None of the values below were measured. The density and density of states near the Fermi level of these 18 crystals of space group P-6m2 were calculated with r2SCAN+SOC in the unnamed plane-wave code.

| crystal | density (g/cm³) | DOS within 0.2 eV of the Fermi level (states/eV per atom) |
|---|---|---|
| Mo2P3 | 6.1 | 0.198 |
| W2P3 | 9.8 | 0.223 |
| ZrHfN2 | 10.5 | 0.257 |
| TaMo3N4 | 10.7 | 0.321 |
| TaInS2 | 7.2 | 0.334 |
| InAu6Sn | 15.5 | 0.339 |
| ZrMoN2 | 8.2 | 0.359 |
| ZrNbN2 | 7.8 | 0.374 |
| Ta2W3C5 | 15.0 | 0.397 |
| TaNb4C2N3 | 9.3 | 0.419 |
| Ti2Pb2P3Cl3 | 5.6 | 0.456 |
| V2W3C5 | 11.9 | 0.492 |
| ZrTaCu2 | 10.3 | 0.585 |
| Ta2P3 | 8.9 | 0.600 |
| Nb2P3 | 5.4 | 0.707 |
| HfTaCu2 | 12.6 | 0.804 |
| TiTaCu2 | 10.0 | 0.960 |
| InNi6Sn | 9.7 | 1.027 |

InNi6Sn tops the list for density of states near the Fermi level with 1.027 states/eV per atom, while Mo2P3 comes last with 0.198 states/eV per atom. No clear pattern links density of states near the Fermi level and density among these crystals. Although TaInS2 and InAu6Sn share nearly the same density of states near the Fermi level (0.334 states/eV per atom and 0.339 states/eV per atom), they differ clearly in density, with 7.2 g/cm³ and 15.5 g/cm³.